Calculated defect formation energy and gap between filled and empty levels of point defects in crystals that contain aluminium

The table lists the defect formation energy and gap between filled and empty levels of 12 point defects in crystals that contain aluminium, calculated with r2SCAN in GPAW 26.7.0.

```
crystal       crystal structure                                                       defect  defect formation energy (eV)  gap between filled and empty levels (eV)
AlGa2As3                   Imm2                          Al-on-Ga antisite, cell of 30 atoms                         -0.35                                     1.567
InAlN2                     P3m1                          Al-on-In antisite, cell of 36 atoms                         -3.33                                     1.565
Al3In2Sb3As2                 Cm  Al-on-In antisite (next to 1 As and 3 Sb), cell of 30 atoms                         -0.20                                     0.967
AlIn2N3                    P3m1            In-on-Al antisite (site 2 of 2), cell of 36 atoms                          2.20                                     0.499
AlPS4                       I-4                           Al-on-P antisite, cell of 30 atoms                          0.42                                     0.451
AlAs                   wurtzite                                 As vacancy, cell of 47 atoms                          4.63                                     0.327
Al5AsP4                    Imm2                    P vacancy (site 1 of 2), cell of 29 atoms                          4.72                                     0.320
Al4As3P                   P-43m                             H interstitial, cell of 33 atoms                          2.14                                     0.122
Al2Ru                    I4/mmm                          Al-on-Ru antisite, cell of 27 atoms                          0.64                                     0.000
AlIn3P4                   P-43m                                  P vacancy, cell of 31 atoms                          3.40                                     0.000
YScAlN3                      Cm                    Y vacancy (site 2 of 2), cell of 23 atoms                          8.58                                     0.000
MgAl4CdO8                 F-43m                          Mg-on-Al antisite, cell of 28 atoms                          3.36                                     0.000
```

A higher defect formation energy is mostly accompanied by a smaller gap between filled and empty levels. Compared with the Al-on-Ru antisite in Al2Ru, the As vacancy in AlAs has a higher defect formation energy (4.63 eV against 0.64 eV), while its gap between filled and empty levels is larger (0.327 eV against 0.000 eV).

The defect energies refer to neutral defects, with atoms exchanged with the pure elements.